## Density and mean nearest-neighbour distance for a set of crystals of space group C2/m that contain oxygen

This table lists the density and mean nearest-neighbour distance of 7 crystals of space group C2/m that contain oxygen, which I calculated with PET-OMat-S in UPET 0.3.1.

```
crystal     density (g/cm³)  mean nearest-neighbour distance (Å)
Ca2HfPtO6              7.44                                 2.12
In2O3                  6.69                                 2.11
LaGa2Ag3O6             6.66                                 2.09
Li3TiAl2O6             3.45                                 1.98
Ga2O3                  5.66                                 1.89
NbAlO4                 4.17                                 1.88
Al2O3                  3.51                                 1.80
```

The mean nearest-neighbour distance ranges from 1.80 Å for Al2O3 up to 2.12 Å for Ca2HfPtO6. Most crystals with a higher density also come out with a larger mean nearest-neighbour distance.

This does not hold for NbAlO4 and Li3TiAl2O6: NbAlO4 has the higher density of the two, 4.17 g/cm³ against 3.45 g/cm³, and still the smaller mean nearest-neighbour distance, 1.88 Å against 1.98 Å. I see a steady rise of the mean nearest-neighbour distance along Al2O3 1.80 Å, Ga2O3 1.89 Å, In2O3 2.11 Å, where a single element moves down a group.